For 8 crystals of space group P-6m2 that contain carbon, we calculated the basal-plane product of resistivity and mean free path and basal-plane Drude plasma energy with r2SCAN in the unnamed plane-wave code, and the results are collected in the table below. Only the mean atomic mass is derived from the formula, not from the calculations.

```
crystal	basal-plane product of resistivity and mean free path (×10⁻¹⁶ Ω m²)	basal-plane Drude plasma energy (eV)	mean atomic mass (u)
ZrMoC2	40.70	2.6	53
Nb2MoCN2	16.51	3.2	54
Ti2CN	21.57	3.2	30
ZrHfC2	28.60	3.5	73
TiTaC2	21.56	3.7	63
TiWC2	12.35	3.9	64
HfNbC2	10.87	4.1	74
TaMoC2	8.52	5.2	75
```

Across the table, mean atomic mass and basal-plane Drude plasma energy broadly rise together. For ZrMoC2 and Ti2CN, the trend does not hold: the mean atomic mass is 53 u for ZrMoC2 and 30 u for Ti2CN, whereas the basal-plane Drude plasma energy is 2.6 eV and 3.2 eV, respectively, so the basal-plane Drude plasma energy of ZrMoC2 is lower. Although their mean atomic masses are almost equal, 74 u for HfNbC2 and 75 u for TaMoC2, the basal-plane Drude plasma energies differ markedly: 4.1 eV against 5.2 eV. Of all entries, TaMoC2 has the highest basal-plane Drude plasma energy (5.2 eV) and ZrMoC2 the lowest (2.6 eV).